# Computed maximum atomic spin moment and formation energy for crystals of four elements

Calculations with PBE in VASP have now been completed for 10 crystals of four elements, and the table presents the resulting maximum atomic spin moment and formation energy. The mean atomic mass is given by the composition and is therefore independent of the calculations reported here.

```json
[
  {"crystal": "LaNiPdGe2", "structure": "P4/nmm", "mean atomic mass (u)": 90, "max. spin moment of an atom (μB)": 0.0, "formation energy (eV/atom)": -0.75},
  {"crystal": "GdYAl2O6", "structure": "R32", "mean atomic mass (u)": 40, "max. spin moment of an atom (μB)": 6.8, "formation energy (eV/atom)": -3.29},
  {"crystal": "Fe4Co2NiPt", "structure": "C2/m", "mean atomic mass (u)": 74, "max. spin moment of an atom (μB)": 2.7, "formation energy (eV/atom)": -0.05},
  {"crystal": "La2TiFeO6", "structure": "Fm-3m", "mean atomic mass (u)": 48, "max. spin moment of an atom (μB)": 3.6, "formation energy (eV/atom)": -2.82},
  {"crystal": "HfTi2VSe8", "structure": "Pmmm", "mean atomic mass (u)": 80, "max. spin moment of an atom (μB)": 1.4, "formation energy (eV/atom)": -0.89},
  {"crystal": "Ta2VCrNi2", "structure": "Amm2", "mean atomic mass (u)": 97, "max. spin moment of an atom (μB)": 0.0, "formation energy (eV/atom)": -0.21},
  {"crystal": "AlFeNiRu", "structure": "F-43m", "mean atomic mass (u)": 61, "max. spin moment of an atom (μB)": 2.9, "formation energy (eV/atom)": -0.31},
  {"crystal": "Mn2Ni2SiGe", "structure": "Pmc2_1", "mean atomic mass (u)": 55, "max. spin moment of an atom (μB)": 2.9, "formation energy (eV/atom)": -0.36},
  {"crystal": "La2MnCoO6", "structure": "R-3", "mean atomic mass (u)": 49, "max. spin moment of an atom (μB)": 2.9, "formation energy (eV/atom)": -2.48},
  {"crystal": "ScFe2Co2Ge2", "structure": "Pnnm", "mean atomic mass (u)": 60, "max. spin moment of an atom (μB)": 2.2, "formation energy (eV/atom)": -0.35}
]
```

Where the maximum atomic spin moment is larger, the mean atomic mass is usually lower. One departure from the trend concerns Fe4Co2NiPt and ScFe2Co2Ge2. With a maximum atomic spin moment of 2.7 μB, Fe4Co2NiPt lies above ScFe2Co2Ge2 at 2.2 μB, but its mean atomic mass, 74 u, is higher than that of ScFe2Co2Ge2, 60 u. Averaged over the 3 crystals that contain oxygen, the maximum atomic spin moment is 4.4 μB. For the remaining crystals the mean is 1.7 μB.